For 11 nitrogen vacancies, defect formation energy, outward shift of the neighbours and maximum shift of a host atom were calculated with PET-MAD-S 1.6 using UPET. The results are given below.

| crystal | crystal structure | defect | defect formation energy (eV) | mean outward shift of neighbours (Å) | max. shift of a host atom (Å) |
|---|---|---|---|---|---|
| Zr2Ti3N5 | C2/m | N vacancy (next to 2 Ti and 4 Zr), cell of 29 atoms | 2.844 | 0.010 | 0.0 |
| WMo7N8 | Pmm2 | N vacancy (site 4 of 4), cell of 31 atoms | 1.471 | −0.048 | 0.1 |
| Ti2SnBrN3 | P4/mmm | N vacancy (6-fold site), cell of 27 atoms | 1.869 | −0.021 | 0.1 |
| Ti2CN | P4/mmm | N vacancy, cell of 31 atoms | 2.934 | 0.090 | 0.1 |
| Zr3N4 | I-43d | N vacancy, cell of 27 atoms | −0.170 | −0.005 | 0.1 |
| Hf5N5O2 | C2/m | N vacancy (site 3 of 3), cell of 35 atoms | 4.670 | −0.005 | 0.1 |
| Ga3PN2 | P3m1 | N vacancy (site 1 of 4), cell of 35 atoms | 2.581 | −0.068 | 0.5 |
| ZrHfTiN3 | P3m1 | N vacancy (next to 3 Hf and 3 Ti), cell of 23 atoms | 3.184 | 0.027 | 0.1 |
| TaNbN2 | P-6m2 | N vacancy, cell of 35 atoms | 1.634 | −0.039 | 0.1 |
| Zr2Hf3N5 | C2/m | N vacancy (next to 2 Hf and 4 Zr), cell of 29 atoms | 3.100 | 0.019 | 0.1 |
| Lu2YN3 | Immm | N vacancy (site 1 of 2), cell of 29 atoms | 4.902 | 0.064 | 0.1 |

A larger outward shift of the neighbours mostly goes with a higher defect formation energy in this table. The N vacancy in Zr3N4 and the N vacancy in Ga3PN2 do not follow this tendency. The N vacancy in Zr3N4 has the larger outward shift of the neighbours (−0.005 Å against −0.068 Å), but its defect formation energy is lower (−0.170 eV against 2.581 eV). The comparison of the N vacancy in Ti2CN with the N vacancy in Hf5N5O2 runs against the tendency too: outward shift of the neighbours is 0.090 Å for the N vacancy in Ti2CN and −0.005 Å for the N vacancy in Hf5N5O2, so the N vacancy in Ti2CN has the larger outward shift of the neighbours, but defect formation energy is 2.934 eV for the N vacancy in Ti2CN and 4.670 eV for the N vacancy in Hf5N5O2, which makes it lower for the N vacancy in Ti2CN. The mean defect formation energy is 3.651 eV among the 3 crystals that contain hafnium and 2.258 eV among the rest. The defects are neutral, and their energies refer to atoms exchanged with the pure elements.